Volume per atom and density of crystals that contain indium

This file holds volume per atom and density for 10 crystals that contain indium. The values come from PBE+rVV10L calculations run in VASP. Unlike the other values, the mean atomic mass does not come from the calculations. It is fixed by the formula.

| crystal | structure | volume per atom (Å³) | mean atomic mass (u) | density (g/cm³) |
|---|---|---|---|---|
| NaInO | P4/mmm | 17.11 | 51.27 | 4.976 |
| YGaInN3 | P3m1 | 12.40 | 52.58 | 7.041 |
| Y3InN4 | Pm-3m | 14.30 | 54.70 | 6.351 |
| InNi3N | Pm-3m | 11.53 | 60.98 | 8.784 |
| InP | rock salt | 20.93 | 72.90 | 5.784 |
| NaInSe2 | R-3m | 24.38 | 73.94 | 5.036 |
| AlInSbAs | P3m1 | 29.45 | 84.62 | 4.771 |
| InAs | Immm | 23.41 | 94.87 | 6.729 |
| GaIn2 | I4/mmm | 23.97 | 99.79 | 6.912 |
| GaIn2Sb3 | Imm2 | 33.61 | 110.77 | 5.474 |

Among these crystals, the volume per atom of GaIn2Sb3 is largest, at 33.61 Å³. The volume per atom of InNi3N is smallest, at 11.53 Å³. In most cases, the volume per atom is larger where the mean atomic mass is higher. This is a tendency, not a rule.

InNi3N is an exception. Its mean atomic mass is higher than that of NaInO (60.98 u against 51.27 u). Yet its volume per atom is smaller: 11.53 Å³ against 17.11 Å³. InAs and NaInSe2 also break the trend. Mean atomic mass: 94.87 u for InAs, 73.94 u for NaInSe2. Volume per atom: 23.41 Å³ for InAs, 24.38 Å³ for NaInSe2. So InAs has the higher mean atomic mass but the smaller volume per atom.